Calculated volume per atom, density and formation energy of crystals that contain nickel

We ran MACE-MPA-0 calculations in MACE 0.3.16 on 15 crystals that contain nickel and collected their volume per atom, density and formation energy in the table below. The mean atomic mass is not a calculated result. It follows directly from the formula.

```
crystal        structure  volume per atom (Å³)  density (g/cm³)  mean atomic mass (u)  formation energy (eV/atom)
CoNiB2            P2_1/m                   7.9            7.316                  34.8                       -0.30
MnFeCo2Ni4         P-4m2                  11.3            8.483                  57.9                       -0.06
Co3Ni2Pd            P3m1                  11.8            9.377                  66.8                        0.07
Ni7PdSi8              Cm                  12.4            6.199                  46.4                       -0.50
Al6Co2NiCuRh2       Pmm2                  12.6            6.676                  50.7                       -0.70
CoNiPtRu            P4mm                  12.9           13.290                 103.4                        0.03
MnFeNiPt            Pmm2                  13.2           11.476                  91.1                       -0.16
NiPtRu2             C2/m                  13.7           13.834                 114.0                        0.10
NiCu2Sn             Cmcm                  13.8            9.129                  76.1                       -0.07
Ni3IrSi8          P4/mmm                  14.0            5.866                  49.4                       -0.39
Ni2Si3Ge           Pn-3m                  14.1            5.377                  45.7                       -0.27
ScV2Ni2N5           Cmmm                  14.1            3.931                  33.4                       -0.26
Ni3PdGe4              Cc                  14.5            8.217                  71.6                       -0.32
TiNiPdPtSi4           Pm                  14.5            7.456                  65.0                       -0.52
TiCdNiCu            P4mm                  15.1            7.785                  70.6                       -0.15
```

Of all the entries, NiPtRu2 has the highest formation energy, at 0.10 eV/atom, and Al6Co2NiCuRh2 has the lowest, at -0.70 eV/atom. Where the formation energy is higher, the density is usually higher too. An exception to watch for is ScV2Ni2N5. Its formation energy of -0.26 eV/atom is above the -0.52 eV/atom of TiNiPdPtSi4, and still its density (3.931 g/cm³) is lower than that of TiNiPdPtSi4 (7.456 g/cm³). Split the table in two: the 4 crystals that contain silicon average -0.42 eV/atom in formation energy, and the rest average -0.17 eV/atom.